**Table: band gap, effective electron mass and volume per atom for crystals that contain lithium**

The 14 crystals that contain lithium in the table below are compared by their band gap, effective electron mass and volume per atom, which were computed with the unnamed code at the r2SCAN level. The mean atomic mass is not a calculated result. It follows directly from the formula.

```
crystal        structure  band gap (eV)  electron mass (mₑ)  volume per atom (Å³)  mean atomic mass (u)
LiTaSe3              R3c            1.0                0.45                  22.1                  85.0
Li2HgSiSe4          Aem2            2.1                0.28                  24.4                  69.8
CsLiTa2O6          Fm-3m            2.6                0.43                  13.1                  59.8
NaLiSe2            P-3m1            0.7                0.31                  22.6                  47.0
LiGaSeS       I2_12_12_1            3.1                0.32                  21.6                  46.9
LiMg2InS4          I-42m            3.3                0.34                  22.8                  37.3
LiGaS2             I-42d            3.6                0.37                  20.0                  35.2
LiAgB2S4             I-4            2.4                0.44                  15.5                  33.1
LiAlS2          P6_3/mmc            2.4                0.51                  19.5                  24.5
NaLiS2              P3m1            1.5                0.52                  19.4                  23.5
K5Li3O4            P-43m            2.6                0.46                  17.6                  23.4
Li2SeO4           P2_1/c            5.0                0.72                  12.8                  22.4
NaLiO2          P6_3/mmc            2.8                1.22                  10.3                  15.5
Li2O        antifluorite            5.8                0.51                   8.0                  10.0
```

A rough rule holds in this set. A larger volume per atom tends to come with a smaller effective electron mass. Treat it as a tendency only. Not every pair follows the trend. For LiAlS2 the volume per atom is 19.5 Å³ and the effective electron mass is 0.51 mₑ. For CsLiTa2O6 they are 13.1 Å³ and 0.43 mₑ. So LiAlS2 has the larger volume per atom, but its effective electron mass is larger. Another exception is LiTaSe3 compared with LiGaS2. The volume per atom of LiTaSe3 is larger (22.1 Å³ vs. 20.0 Å³). Its effective electron mass, however, is larger (0.45 mₑ vs. 0.37 mₑ).